### Crystals that contain aluminium: minimum optical phonon frequency and density

For 7 crystals that contain aluminium, the minimum optical phonon frequency and density were calculated with r2SCAN. The calculations were run in VASP, and the results are collected in the table.

| crystal | min. optical phonon at Γ (cm⁻¹) | density (g/cm³) |
|---|---|---|
| ScAl3 (Cu3Au type) | 242.29 | 3.065 |
| AlBP2 (P-4m2) | 204.49 | 2.614 |
| KAlC2O6 (R-3) | 131.22 | 2.717 |
| LaAl2 (cubic Laves) | 106.85 | 4.777 |
| AlInSbN (P-4m2) | 35.39 | 5.643 |
| AlAs (P4_2/mnm) | 22.74 | 3.534 |
| Y2Al3N5 (I4/mmm) | -300.91 | 4.812 |

Among the listed crystals, the density is highest for AlInSbN, at 5.643 g/cm³, and lowest for AlBP2, at 2.614 g/cm³. Minimum optical phonon frequency and density tend to run in opposite directions: where the minimum optical phonon frequency is higher, the density is mostly lower. This does not hold for every pair. ScAl3 has a higher minimum optical phonon frequency than AlBP2 (242.29 cm⁻¹ against 204.49 cm⁻¹), but a higher density (3.065 g/cm³ against 2.614 g/cm³). Negative values in the phonon table stand for imaginary frequencies, which means that the structure is not stable in this form.